The table lists maximum zone-centre phonon frequency without LO shift, Fermi velocity and volume per atom for 10 crystals that contain nickel. All values were calculated with PBEsol in VASP 6.6.1.

```
crystal   structure  max. phonon at Γ, no LO shift (cm⁻¹)  mean Fermi velocity (×10⁵ m/s)  volume per atom (Å³)
NiPdSn2       P-3m1                                   244                            7.51                 18.22
HfGaNi2     Heusler                                   197                            3.61                 13.46
TiNi         P4/mmm                                   215                            3.51                 13.06
Ni2AgGe     Heusler                                   226                            5.68                 12.71
AlNi2Ag     Heusler                                   277                            5.23                 12.62
Ni3Sn    Cu3Au type                                   262                            1.50                 12.44
BeNiPt2      P4/mmm                                   297                            3.56                 12.17
AlNi2Cu        Pmm2                                   320                            3.98                 11.32
CoNi2Cu       F-43m                                   276                            1.85                 10.69
Ni3P     Cu3Au type                                   318                            2.26                 10.27
```

At the top of the range is NiPdSn2, with the largest volume per atom: 18.22 Å³. At the bottom is Ni3P, with 10.27 Å³. Look at maximum zone-centre phonon frequency without LO shift and volume per atom side by side. A higher maximum zone-centre phonon frequency without LO shift usually comes with a smaller volume per atom. One exception is NiPdSn2 compared with TiNi. The maximum zone-centre phonon frequency without LO shift of NiPdSn2 is higher (244 cm⁻¹ against 215 cm⁻¹). Its volume per atom, 18.22 Å³, is still larger than the 13.06 Å³ of TiNi.